# Elastic constant C13, minimum optical phonon frequency, formation energy and elastic constant C11 of crystals of three elements

The elastic constant C13, minimum optical phonon frequency, formation energy and elastic constant C11 shown here were calculated for 14 crystals of three elements with MACE at the MACE-MPA-0 level.

```
crystal             C13 (GPa)  min. optical phonon at Γ (cm⁻¹)  formation energy (eV/atom)  C11 (GPa)
Al2CS (P-4m2)           77.90                           193.71                       -0.60     251.96
MnFe3Co2 (P-3m1)        72.82                           142.15                        0.03     320.21
HfTiC2 (P4/nmm)        100.53                           125.77                       -0.89     496.45
Al3NiCu2 (P-3m1)        84.71                           101.61                       -0.35     232.23
ZrHf5N6 (P-6m2)        145.31                            60.34                       -1.77     474.16
Ir7SiGe (P3m1)         207.12                            59.25                        0.04     428.40
BaAl2P2 (P6_3/mmc)      42.48                            50.45                       -0.66     113.27
InCu3O2 (R-3m)          29.75                            37.50                       -0.53      59.45
Co4Ni5Pd (P4/m)        165.23                            34.91                        0.10     224.87
Cu4SeS3 (P3m1)          51.73                            24.25                       -0.18      96.00
Mg2HgS3 (P3m1)          36.62                            22.94                       -0.98      82.63
RbBiTe2 (P6_3/mmc)      11.54                            18.55                       -0.65      36.91
ZnPb6Te7 (R-3m)         30.93                           -37.93                       -0.38      25.68
Pd4GeSn (P-6m2)         87.56                           -47.52                       -0.44     166.42
```

The elastic constant C11 ranges from 25.68 GPa for ZnPb6Te7 to 496.45 GPa for HfTiC2. Crystals with higher elastic constants C13 mostly have higher elastic constants C11 as well. Compare Co4Ni5Pd and MnFe3Co2. With 165.23 GPa, the elastic constant C13 of Co4Ni5Pd is higher than the 72.82 GPa of MnFe3Co2, yet its elastic constant C11, 224.87 GPa, is lower than 320.21 GPa. The table reports imaginary phonon frequencies as negative numbers. Where one appears, the structure is not stable in this form.